**Calculated shear modulus, transverse speed of sound and bulk modulus for crystals of four elements**

Listed below are 13 crystals of four elements. Their shear modulus, transverse speed of sound and bulk modulus were calculated in UPET with PET-MAD-S 1.6. Unlike the other columns, mean atomic mass follows directly from the formula.

```
crystal       structure  shear modulus (GPa)  mean atomic mass (u)  transverse speed of sound (km/s)  bulk modulus (GPa)
CuAgAuSn           P3m1                    3                121.77                               0.6               96.52
Cd4Hg2Te3Se3       P3m1                   12                122.54                               1.4               41.83
Sc3Ga2InN6         P2/m                  125                 39.43                               4.6              211.00
Cs2LiGaH6         P-3m1                   12                 34.85                               1.8               18.00
Mg2ZnSeS2            Cm                   24                 42.85                               2.7               59.46
GaCo2CuO4          C2/m                   89                 39.39                               3.7              178.45
Ag2SnSeS2        Cmc2_1                    9                 79.59                               1.3               46.21
BaHfBiP             R3m                   37                138.94                               2.1               56.40
Ta2Mo2Si7Ge        P4mm                  157                 68.59                               4.4              171.58
NaNbSeS           P-6m2                   46                 56.73                               3.0               71.39
Li2TaNbO6            R3                   75                 38.37                               3.5              117.12
TaNbVN3           P-6m2                  229                 61.14                               4.8              288.55
Ti3Al2RuN2         P3m1                  105                 40.83                               4.5              143.02
```

TaNbVN3 has the highest transverse speed of sound (4.8 km/s), and CuAgAuSn has the lowest transverse speed of sound (0.6 km/s). Crystals with a higher shear modulus mostly have a higher transverse speed of sound. For BaHfBiP the shear modulus is higher than for Mg2ZnSeS2 (37 GPa, 24 GPa), but the transverse speed of sound is lower (2.1 km/s, 2.7 km/s). Mean transverse speed of sound: 4.6 km/s for the 3 crystals that contain nitrogen, 2.5 km/s for the rest.